The maximum zone-centre phonon frequency without LO shift, mean nearest-neighbour distance, formation energy and minimum optical phonon frequency given here for 13 crystals that contain germanium are computed values. They come from LDA calculations carried out with CP2K.

| crystal | structure | max. phonon at Γ, no LO shift (cm⁻¹) | mean nearest-neighbour distance (Å) | formation energy (eV/atom) | min. optical phonon at Γ (cm⁻¹) |
|---|---|---|---|---|---|
| GeSb2Se4 | I-4m2 | 141 | 2.773 | -0.12 | -118 |
| Ge3SeS2 | I4/mmm | 197 | 2.632 | -0.29 | -110 |
| K2Ge2Br3Cl3 | P-4m2 | 222 | 2.796 | -1.38 | -101 |
| GePbSe3 | Cm | 283 | 2.529 | -0.16 | -52 |
| Ga2GeTe4 | I-4m2 | 164 | 2.775 | -0.06 | -43 |
| GePb3 | C2/m | 113 | 3.064 | 0.13 | 13 |
| RbGeBr3 | cubic perovskite | 93 | 2.907 | -1.38 | 17 |
| ZrSi3Ge5Pb | P1 | 382 | 2.459 | 0.16 | 37 |
| GeBi2Te3S | R3m | 210 | 2.913 | -0.19 | 38 |
| CdGeAs2 | I-42d | 264 | 2.469 | -0.06 | 44 |
| GePbAsP | R3m | 413 | 2.405 | 0.10 | 45 |
| Ca6GeSnO2 | P4/mmm | 385 | 2.535 | -1.76 | 54 |
| CoGe2 | fluorite | 223 | 2.398 | -0.14 | 181 |

Crystals with a higher maximum zone-centre phonon frequency without LO shift tend to have a smaller mean nearest-neighbour distance. The trend is not strict. The trend does not hold for Ca6GeSnO2 and CoGe2. Ca6GeSnO2 has a higher maximum zone-centre phonon frequency without LO shift than CoGe2 (385 cm⁻¹ and 223 cm⁻¹). Its mean nearest-neighbour distance of 2.535 Å is still larger than the 2.398 Å of CoGe2. The tendency also fails for GeBi2Te3S compared with GeSb2Se4. The maximum zone-centre phonon frequency without LO shift is 210 cm⁻¹ for GeBi2Te3S and 141 cm⁻¹ for GeSb2Se4, so GeBi2Te3S has the higher maximum zone-centre phonon frequency without LO shift. The mean nearest-neighbour distance is 2.913 Å for GeBi2Te3S and 2.773 Å for GeSb2Se4, so that of GeBi2Te3S is larger. The mean nearest-neighbour distance of GePb3 is the largest in this set, at 3.064 Å. At the other end, CoGe2 has a mean nearest-neighbour distance of 2.398 Å. In the table of phonon frequencies, imaginary frequencies are listed as negative numbers. Where such a value appears, the structure is not stable as given. Calculations of this kind do not show whether all of these crystals can be made. Some of them exist only on paper.